### Crystals of space group P-1: minimum direct gaps

The minimum direct gaps in this table were calculated for 10 crystals of space group P-1 with r2SCAN. The calculations were run in GPAW. The column for mean atomic mass needs no calculation, since it follows from the chemical formula.

| crystal | minimum direct gap (eV) | mean atomic mass (u) |
|---|---|---|
| ZnH2SO5 | 5.201 | 19.9 |
| Na5H7Se4O18 | 4.311 | 21.3 |
| TiSi2GeO8 | 2.214 | 25.4 |
| TiNbSbO6 | 2.553 | 39.8 |
| Zr7N4O8 | 3.315 | 43.3 |
| Ca4HfN4 | 1.714 | 43.9 |
| Sr2CrN3 | 1.046 | 44.9 |
| AlAgPt2F12 | 1.696 | 47.1 |
| AlAuPt2F12 | 1.187 | 52.6 |
| PdPtAs4 | 0.825 | 100.2 |

At 5.201 eV, the minimum direct gap of ZnH2SO5 is the largest listed here. The smallest value, 0.825 eV, is that of PdPtAs4. Crystals with a larger minimum direct gap mostly have a lower mean atomic mass. For Zr7N4O8 (minimum direct gap 3.315 eV, mean atomic mass 43.3 u) and TiSi2GeO8 (minimum direct gap 2.214 eV, mean atomic mass 25.4 u), the tendency fails: the larger minimum direct gap belongs to Zr7N4O8, yet its mean atomic mass is higher. For the 5 crystals in the table that contain oxygen, the mean minimum direct gap comes to 3.519 eV. The remaining crystals have a mean of 1.294 eV.